# A table of net spin moment per atom and band gap for crystals of three elements

The table lists the net spin moment per atom and band gap of 11 crystals of three elements, calculated with PBE0 in VASP 6.6.1. Structural relaxation preceded these calculations and used PBEsol. Unlike the other columns, the mean atomic mass comes from the formula, not from the calculations.

```json
[
  {"crystal": "Ce2AsN", "structure": "P3m1", "mean atomic mass (u)": 92.3, "net moment per atom (μB)": 0.500, "band gap (eV)": 1.742},
  {"crystal": "MgMnTe2", "structure": "P3m1", "mean atomic mass (u)": 83.6, "net moment per atom (μB)": 1.250, "band gap (eV)": 3.099},
  {"crystal": "PrClO", "structure": "P4/nmm", "mean atomic mass (u)": 64.1, "net moment per atom (μB)": 0.667, "band gap (eV)": 5.131},
  {"crystal": "NdGaO3", "structure": "Pnma", "mean atomic mass (u)": 52.4, "net moment per atom (μB)": 0.600, "band gap (eV)": 6.156},
  {"crystal": "Cs2MnF6", "structure": "Fm-3m", "mean atomic mass (u)": 48.3, "net moment per atom (μB)": 0.333, "band gap (eV)": 6.162},
  {"crystal": "Rb2FeO4", "structure": "Cmcm", "mean atomic mass (u)": 41.5, "net moment per atom (μB)": 0.286, "band gap (eV)": 3.987},
  {"crystal": "Rb2MnF6", "structure": "Fm-3m", "mean atomic mass (u)": 37.8, "net moment per atom (μB)": 0.333, "band gap (eV)": 6.424},
  {"crystal": "MnSiN2", "structure": "Pna2_1", "mean atomic mass (u)": 27.8, "net moment per atom (μB)": 0.000, "band gap (eV)": 4.813},
  {"crystal": "K2MnF6", "structure": "Fm-3m", "mean atomic mass (u)": 27.5, "net moment per atom (μB)": 0.333, "band gap (eV)": 6.395},
  {"crystal": "Na2MnF6", "structure": "Fm-3m", "mean atomic mass (u)": 23.9, "net moment per atom (μB)": 0.333, "band gap (eV)": 6.288},
  {"crystal": "NaMnH3", "structure": "cubic perovskite", "mean atomic mass (u)": 16.2, "net moment per atom (μB)": 0.000, "band gap (eV)": 3.266}
]
```

Ordered by mean atomic mass, the crystals fall roughly into the same order of net spin moment per atom. Compared with K2MnF6, Rb2FeO4 has a higher mean atomic mass (41.5 u against 27.5 u) but a smaller net spin moment per atom (0.286 μB against 0.333 μB), contrary to the trend. Comparing Ce2AsN with PrClO gives a further deviation, since Ce2AsN combines the higher mean atomic mass (92.3 u, against 64.1 u for PrClO) with the smaller net spin moment per atom (0.500 μB, against 0.667 μB).